# Band gap and electronic permittivity for a set of crystals of four elements

For 6 crystals of four elements, the band gap and electronic permittivity were calculated with PBEsol. The calculations were run in the unnamed plane-wave code, and the results are collected in the table below. The geometries used here come from an earlier relaxation with PBE. Mean atomic masses are taken from the formula of each crystal.

| crystal | structure | band gap (eV) | electronic relative permittivity | mean atomic mass (u) |
|---|---|---|---|---|
| Ba3CaNb2O9 | P-3m1 | 2.80 | 4.8 | 52.12 |
| ZrHfTi2O8 | P-4m2 | 2.35 | 6.8 | 41.12 |
| Ba3Nb2ZnO9 | P-3m1 | 2.88 | 5.2 | 53.81 |
| ZrTiPb2O6 | I4mm | 2.25 | 6.5 | 64.95 |
| Ba3MgNb2O9 | P-3m1 | 2.79 | 4.9 | 51.07 |
| Zr2HfTiO8 | Pmm2 | 2.27 | 6.2 | 44.73 |

In general, the band gap falls as the electronic permittivity rises, though not in every case. ZrHfTi2O8 and ZrTiPb2O6 run against this tendency. ZrHfTi2O8 has the higher electronic permittivity (6.8 against 6.5), yet its band gap is larger (2.35 eV against 2.25 eV).